# Films with (100) faces that contain oxygen compared by electron affinity, mean nearest-neighbour distance, band gap and ionisation energy

Using VASP 6.6.1 with PBE, we obtained the electron affinity, mean nearest-neighbour distance, band gap and ionisation energy of 14 films with (100) faces that contain oxygen, listed in the table below.

| crystal | crystal structure | film | electron affinity (eV) | mean nearest-neighbour distance (Å) | band gap (eV) | ionisation energy (eV) |
|---|---|---|---|---|---|---|
| HfO2(100) | C2/m | 6.3 Å | 2.472 | 1.98 | 3.14 | 5.62 |
| Na2LiCo3O6(100) | C2/m | 6.3 Å | 2.734 | 1.98 | 0.35 | 3.08 |
| Na2Ag2TeO(100) | Cmm2 | 12.2 Å | 3.117 | 2.23 | 1.20 | 4.32 |
| Mg5CdO6(100) | C2/m | 13.9 Å | 3.355 | 2.09 | 1.06 | 4.42 |
| NaTaO3(100) | Cmcm | 7.2 Å | 3.478 | 1.98 | 3.94 | 7.42 |
| ZrTiO4(100) | C2/m | 5.1 Å | 3.641 | 1.98 | 2.29 | 5.93 |
| CuBiSeO(100) | P4/nmm | 7.9 Å | 3.772 | 2.29 | 0.49 | 4.26 |
| NbAlO4(100) | C2/m | 5.8 Å | 3.920 | 1.85 | 3.58 | 7.50 |
| SiO2(100) | rutile | 12.7 Å | 3.997 | 1.75 | 4.55 | 8.55 |
| LuInO3(100) | C2/m | 11.7 Å | 4.172 | 2.16 | 2.07 | 6.24 |
| NaCuO2(100) | C2/m | 5.7 Å | 5.092 | 1.98 | 0.51 | 5.60 |
| HgWTeO6(100) | P-42_1m | 10.6 Å | 5.128 | 1.89 | 2.39 | 7.52 |
| Sn3S2O4(100) | – | 7 Å, S at the surface | 5.806 | 2.15 | 0.31 | 6.12 |
| SnO2(100) | – | 7 Å, O at the surface | 6.442 | 2.05 | 1.55 | 7.99 |

The band gap is largest for SiO2(100) at 4.55 eV and smallest for Sn3S2O4(100) at 0.31 eV. The table shows a tendency for the ionisation energy to rise along with the band gap. An exception appears between Na2Ag2TeO(100) (band gap 1.20 eV, ionisation energy 4.32 eV) and Sn3S2O4(100) (band gap 0.31 eV, ionisation energy 6.12 eV). The band gap is larger for Na2Ag2TeO(100), but its ionisation energy is lower. HfO2(100) and SnO2(100) do not follow the tendency either. HfO2(100) reaches the larger band gap of the two (3.14 eV against 1.55 eV), yet its ionisation energy (5.62 eV) is lower than that of SnO2(100) (7.99 eV).